**Crystals of three elements: maximum atomic spin moment, degree of spin polarisation near the Fermi level and density of states near the Fermi level**

For 13 crystals of three elements, the maximum atomic spin moment, degree of spin polarisation near the Fermi level and density of states near the Fermi level were computed at the LDA level in SIESTA and are listed here. Structure relaxation had been done in advance, with PBE. The mean atomic mass needed no calculation beyond the formula.

```json
[
  {"crystal": "MnZn2Cu", "structure": "P4/mmm", "max. spin moment of an atom (μB)": 2.8, "degree of spin polarisation (%)": 34.56, "mean atomic mass (u)": 62.31, "DOS within 0.2 eV of the Fermi level (states/eV per atom)": 0.5},
  {"crystal": "Fe3Ni5Pt2", "structure": "C2/m", "max. spin moment of an atom (μB)": 2.8, "degree of spin polarisation (%)": 66.08, "mean atomic mass (u)": 85.12, "DOS within 0.2 eV of the Fermi level (states/eV per atom)": 1.2},
  {"crystal": "FePd3B2", "structure": "Fmm2", "max. spin moment of an atom (μB)": 2.5, "degree of spin polarisation (%)": 43.69, "mean atomic mass (u)": 66.12, "DOS within 0.2 eV of the Fermi level (states/eV per atom)": 0.7},
  {"crystal": "FeCoNi", "structure": "Imm2", "max. spin moment of an atom (μB)": 2.5, "degree of spin polarisation (%)": 68.96, "mean atomic mass (u)": 57.82, "DOS within 0.2 eV of the Fermi level (states/eV per atom)": 1.2},
  {"crystal": "Fe2Co3Ni", "structure": "P3m1", "max. spin moment of an atom (μB)": 2.5, "degree of spin polarisation (%)": 59.10, "mean atomic mass (u)": 57.86, "DOS within 0.2 eV of the Fermi level (states/eV per atom)": 1.2},
  {"crystal": "FeCo3B2", "structure": "Fmm2", "max. spin moment of an atom (μB)": 2.0, "degree of spin polarisation (%)": 49.45, "mean atomic mass (u)": 42.38, "DOS within 0.2 eV of the Fermi level (states/eV per atom)": 1.1},
  {"crystal": "NaMnP", "structure": "P4/nmm", "max. spin moment of an atom (μB)": 1.4, "degree of spin polarisation (%)": 36.83, "mean atomic mass (u)": 36.30, "DOS within 0.2 eV of the Fermi level (states/eV per atom)": 0.6},
  {"crystal": "CoRuB", "structure": "Fmmm", "max. spin moment of an atom (μB)": 1.1, "degree of spin polarisation (%)": 22.90, "mean atomic mass (u)": 56.94, "DOS within 0.2 eV of the Fermi level (states/eV per atom)": 1.1},
  {"crystal": "CrMoS6", "structure": "Fm-3m", "max. spin moment of an atom (μB)": 0.9, "degree of spin polarisation (%)": 16.76, "mean atomic mass (u)": 42.54, "DOS within 0.2 eV of the Fermi level (states/eV per atom)": 0.9},
  {"crystal": "HfFeGe", "structure": "P-62m", "max. spin moment of an atom (μB)": 0.9, "degree of spin polarisation (%)": 27.40, "mean atomic mass (u)": 102.32, "DOS within 0.2 eV of the Fermi level (states/eV per atom)": 0.7},
  {"crystal": "NiCuIr", "structure": "Fmm2", "max. spin moment of an atom (μB)": 0.5, "degree of spin polarisation (%)": 21.62, "mean atomic mass (u)": 104.82, "DOS within 0.2 eV of the Fermi level (states/eV per atom)": 1.4},
  {"crystal": "Co4WMo3", "structure": "P-6m2", "max. spin moment of an atom (μB)": 0.4, "degree of spin polarisation (%)": 9.92, "mean atomic mass (u)": 88.43, "DOS within 0.2 eV of the Fermi level (states/eV per atom)": 1.1},
  {"crystal": "VMoSe4", "structure": "Cmmm", "max. spin moment of an atom (μB)": 0.3, "degree of spin polarisation (%)": 8.82, "mean atomic mass (u)": 77.13, "DOS within 0.2 eV of the Fermi level (states/eV per atom)": 0.9}
]
```

There was a general trend in the table for the maximum atomic spin moment to be larger when the degree of spin polarisation near the Fermi level was higher. The trend did not hold for FeCo3B2 and MnZn2Cu: FeCo3B2 had the higher degree of spin polarisation near the Fermi level (49.45 %, against 34.56 % for MnZn2Cu), but its maximum atomic spin moment, 2.0 μB, was smaller than that of MnZn2Cu, 2.8 μB.